The band gap and net spin moment per atom shown below were computed for 10 sheets that contain chlorine using HSE06 in VASP 6.6.1. Before these calculations, the crystal structures had been relaxed with PBEsol.

```
crystal     band gap (eV)  net moment per atom (μB)
Fe2BiCl              0.00                       1.5
Fe2AsCl              0.00                       1.5
Fe2PCl               0.00                       1.5
CuBrCl               0.00                       0.3
VCrBr5Cl             2.61                       0.6
VCrBr3Cl3            2.68                       0.6
VCl3                 2.83                       0.5
MnICl                3.04                       1.7
Cr3InCl4O4           3.65                       0.8
CoCl2                3.89                       1.0
```

The band gap does not follow the net spin moment per atom in any recognizable way across these crystals. The mean net spin moment per atom is 1.5 μB among the 3 crystals that contain iron and 0.8 μB among the remaining ones.